# Calculated defect formation energy, maximum shift of a host atom and outward shift of the neighbours for gallium vacancies

Below are the defect formation energy, maximum shift of a host atom and outward shift of the neighbours for 7 gallium vacancies. All values are my own calculations, done with PET-OMat-S+D3(BJ) in UPET 0.3.1.

```json
[
  {"crystal": "AlGaO3", "crystal structure": "R3c", "defect": "Ga vacancy, cell of 39 atoms", "defect formation energy (eV)": 8.879, "max. shift of a host atom (Å)": 0.2, "mean outward shift of neighbours (Å)": 0.15},
  {"crystal": "GaInAg2Se4", "crystal structure": "I-4", "defect": "Ga vacancy, cell of 31 atoms", "defect formation energy (eV)": 3.203, "max. shift of a host atom (Å)": 0.4, "mean outward shift of neighbours (Å)": -0.28},
  {"crystal": "Ga3InS4", "crystal structure": "P3m1", "defect": "Ga vacancy (site 2 of 3), cell of 31 atoms", "defect formation energy (eV)": 3.169, "max. shift of a host atom (Å)": 0.6, "mean outward shift of neighbours (Å)": -0.05},
  {"crystal": "Ga2SeS", "crystal structure": "P-6m2", "defect": "Ga vacancy (next to 1 Ga and 3 S), cell of 31 atoms", "defect formation energy (eV)": 2.988, "max. shift of a host atom (Å)": 0.7, "mean outward shift of neighbours (Å)": -0.03},
  {"crystal": "GaTlGe2Te2", "crystal structure": "R3m", "defect": "Ga vacancy, cell of 23 atoms", "defect formation energy (eV)": 1.960, "max. shift of a host atom (Å)": 0.7, "mean outward shift of neighbours (Å)": -0.47},
  {"crystal": "Ga2In2TeSe3", "crystal structure": "P3m1", "defect": "Ga vacancy (site 2 of 2), −3% biaxial strain in the (0001) plane, cell of 31 atoms", "defect formation energy (eV)": 1.875, "max. shift of a host atom (Å)": 1.2, "mean outward shift of neighbours (Å)": -0.59},
  {"crystal": "GaIn3Te2Se2", "crystal structure": "P3m1", "defect": "Ga vacancy, cell of 31 atoms", "defect formation energy (eV)": 1.761, "max. shift of a host atom (Å)": 1.1, "mean outward shift of neighbours (Å)": -0.58}
]
```

Sorting by defect formation energy roughly sorts by outward shift of the neighbours too, since higher defect formation energies tend to come with larger outward shifts of the neighbours. I note the Ga vacancy in GaInAg2Se4 against the Ga vacancy in Ga2SeS as an exception: the defect formation energy is 3.203 eV vs. 2.988 eV, so the defect formation energy of the Ga vacancy in GaInAg2Se4 is higher, while its outward shift of the neighbours, −0.28 Å, is smaller than the −0.03 Å I get for the Ga vacancy in Ga2SeS. Mean outward shift of the neighbours: −0.55 Å for the 3 crystals that contain tellurium, −0.05 Å for the others. Neutral defects only. The pure elements are the reservoir for the atoms exchanged.